The change in volume per atom, maximum gap near the Fermi level, substitution energy and distance to the site's neighbours of 10 point defects in crystals that contain germanium are shown below. They were computed with GPAW at the PBE level.

```
crystal     crystal structure                      defect  change in volume (%)  max. gap near the Fermi level (eV)  substitution energy (eV)  mean distance to neighbours (Å)
Si2GeN4                   R3m   C-doped, cell of 28 atoms                 1.046                                 1.7                       3.4                           1.9483
HfGeSn2O8                Immm  In-doped, cell of 24 atoms                 1.419                                 1.4                       2.2                           2.1563
Si4Ge                      Cm  Bi-doped, cell of 30 atoms                 1.881                                 0.5                       1.5                           2.6766
Si7Ge3                   Imm2  Sb-doped, cell of 30 atoms                 1.157                                 0.5                       1.0                           2.6033
AlCuGe2P4                 I-4  Zn-doped, cell of 32 atoms                -0.202                                 0.8                       0.9                           2.3739
Si5Ge                   P-3m1  Al-doped, cell of 48 atoms                 0.270                                 0.3                       0.7                           2.4330
TiPtGe           half-Heusler  Ir-doped, cell of 24 atoms                -0.087                                 0.8                       0.6                           2.5646
SiGe                     Pmma  As-doped, cell of 32 atoms                 0.120                                 0.3                       0.5                           2.4953
Si7Ge                      Pm  As-doped, cell of 32 atoms                -0.007                                 0.3                       0.4                           2.4533
Ge2SnTeSe2               P3m1  Ga-doped, cell of 24 atoms                -2.153                                 0.4                       0.1                           2.8081
```

The substitution energy and the change in volume per atom tend to rise together. A higher substitution energy usually goes with a larger change in volume per atom. Zn-doped AlCuGe2P4 and As-doped SiGe are an exception. Zn-doped AlCuGe2P4 has the higher substitution energy (0.9 eV against 0.5 eV). Yet its change in volume per atom is smaller, at -0.202 % against 0.120 %. The energies refer to neutral defects, with atoms exchanged with the pure elements.